## Table of band gap, mean nearest-neighbour distance and work function for films with (110) faces

Using the unnamed code with r2SCAN+D3(BJ), the band gap, mean nearest-neighbour distance and work function were computed for 11 films with (110) faces. The table below summarises the results.

<table>
<tr><th>crystal</th><th>crystal structure</th><th>film</th><th>band gap (eV)</th><th>mean nearest-neighbour distance (Å)</th><th>work function (eV)</th></tr>
<tr><td>LaSe(110)</td><td>rock salt</td><td>12.8 Å</td><td>0.00</td><td>2.987</td><td>2.25</td></tr>
<tr><td>LiAg(110)</td><td>CsCl type</td><td>11.1 Å</td><td>0.00</td><td>2.649</td><td>3.45</td></tr>
<tr><td>Zr4AgAu(110)</td><td>P4/mmm</td><td>6.9 Å</td><td>0.00</td><td>2.911</td><td>3.76</td></tr>
<tr><td>Hf2AlPt2Sb(110)</td><td>I-42d</td><td>8.8 Å</td><td>0.00</td><td>2.598</td><td>4.11</td></tr>
<tr><td>LiAl(110)</td><td>Fd-3m</td><td>20.2 Å</td><td>0.00</td><td>2.704</td><td>4.11</td></tr>
<tr><td>Ti4Al5Ag(110)</td><td>P4/mmm</td><td>6.0 Å</td><td>0.00</td><td>2.762</td><td>4.18</td></tr>
<tr><td>Hf2InPt2Sb(110)</td><td>I-42d</td><td>6.7 Å</td><td>0.00</td><td>2.692</td><td>4.36</td></tr>
<tr><td>TiAlCu2(110)</td><td>Heusler</td><td>4.2 Å</td><td>0.00</td><td>2.526</td><td>4.37</td></tr>
<tr><td>InAu3Sb2(110)</td><td>I4/mmm</td><td>8.4 Å</td><td>0.00</td><td>2.759</td><td>4.38</td></tr>
<tr><td>IrO2(110)</td><td>I4_1/amd</td><td>4.1 Å</td><td>0.00</td><td>1.916</td><td>5.29</td></tr>
<tr><td>AuO(110)</td><td>P2_1/c</td><td>10.9 Å</td><td>0.00</td><td>2.008</td><td>6.44</td></tr>
</table>

The table showed a tendency for the work function to be smaller in crystals where the mean nearest-neighbour distance was larger. Compared with LiAg(110), Ti4Al5Ag(110) had a larger mean nearest-neighbour distance, 2.762 Å against 2.649 Å, and yet a larger work function, 4.18 eV against 3.45 eV, contrary to the tendency. In the comparison of InAu3Sb2(110) with Hf2AlPt2Sb(110), the tendency did not hold either. InAu3Sb2(110) reached the larger mean nearest-neighbour distance of the two (2.759 Å versus 2.598 Å), yet its work function (4.38 eV) was larger than that of Hf2AlPt2Sb(110) (4.11 eV).